## Calculated transverse speed of sound, volume per atom and isotopically pure lattice thermal conductivity at 300 K for crystals that contain antimony

The table covers 6 crystals that contain antimony. Its columns give the transverse speed of sound, volume per atom and isotopically pure lattice thermal conductivity at 300 K, computed with PET-MAD-S 1.6 in UPET.

| crystal | transverse speed of sound (km/s) | volume per atom (Å³) | lattice thermal conductivity at 300 K, single isotopes (W/(m K)) |
|---|---|---|---|
| BaCa2Sb2 (P-3m1) | 2.21 | 39.045 | 2.8 |
| In3Sb2As (Imm2) | 1.95 | 32.631 | 11.2 |
| Al3GaInSb5 (R3m) | 2.29 | 30.462 | 17.6 |
| In6SbAs3P2 (P3m1) | 2.19 | 28.476 | 11.4 |
| Al3Sb2As (Imm2) | 2.79 | 27.200 | 35.4 |
| Al2Ga2SbAs3 (Amm2) | 2.81 | 24.409 | 28.3 |

Of all the crystals here, BaCa2Sb2 has the largest volume per atom: 39.045 Å³. At the other end sits Al2Ga2SbAs3, with 24.409 Å³. On the whole, a crystal with a higher isotopically pure lattice thermal conductivity at 300 K has a smaller volume per atom. This is a tendency, not a law.

Compare Al3GaInSb5 and In6SbAs3P2. Al3GaInSb5 has the higher isotopically pure lattice thermal conductivity at 300 K, 17.6 W/(m K) against 11.4 W/(m K). But its volume per atom, 30.462 Å³, is larger than the 28.476 Å³ of In6SbAs3P2. Split the table in two. The 3 crystals that contain aluminium have a mean volume per atom of 27.357 Å³. The others have a mean of 33.384 Å³.